## A survey of band gaps in crystals of three elements

Here we compare 8 crystals of three elements in terms of their band gaps. The values were computed with rSCAN, using GPAW. Before these calculations, all structures were relaxed with PBE. It should be kept in mind that the mean atomic mass follows from the formula alone and is not a computed result.

| crystal | band gap (eV) | mean atomic mass (u) |
|---|---|---|
| GaInSb2 (R3m) | 0.00 | 107.02 |
| W3MoN4 (P3m1) | 0.00 | 87.94 |
| TiGeSe4 (Cmmm) | 0.00 | 72.73 |
| MnCdTe2 (R3m) | 0.96 | 105.64 |
| AgGaS2 (R3m) | 1.05 | 60.43 |
| KTaO3 (cubic perovskite) | 2.53 | 53.61 |
| CaCdF4 (P4/mmm) | 4.69 | 38.08 |
| LuAlO3 (R3c) | 5.87 | 49.99 |

On the whole, the band gap is smaller in crystals whose mean atomic mass is higher, although not in every case. Compare MnCdTe2 with TiGeSe4. Although MnCdTe2 has the higher mean atomic mass (105.64 u versus 72.73 u), its band gap of 0.96 eV is larger than that of TiGeSe4, which is 0.00 eV.